The values below were calculated, not measured. They cover maximum atomic spin moment and density of states near the Fermi level for 8 crystals that contain titanium and were obtained with PBE in FLEUR MaX-R8.1. Relaxation of the structures had been done with PBEsol, ahead of the calculations listed here.

\begin{tabular}{lrrr}
\hline
crystal & structure & max. spin moment of an atom (μB) & DOS within 0.2 eV of the Fermi level (states/eV per atom) \\
\hline
TiMnRh2 & Heusler & 3.71 & 0.33 \\
LiTi2 & P6\_3/mmc & 0.45 & 1.48 \\
TiTa2VGe4 & P2/m & 0.86 & 0.69 \\
TiFe2BiO6 & R3 & 3.51 & 0.73 \\
HfTi2CrN4 & Pmmm & 1.97 & 0.39 \\
ScTiAl2O6 & P-3m1 & 0.81 & 0.19 \\
TiVO4 & Cmmm & 0.83 & 0.46 \\
TiCo & P-3m1 & 1.84 & 1.34 \\
\hline
\end{tabular}

At the top of the range in density of states near the Fermi level stood LiTi2 with 1.48 states/eV per atom, and at the bottom ScTiAl2O6 with 0.19 states/eV per atom. In this set, density of states near the Fermi level and maximum atomic spin moment appeared unrelated.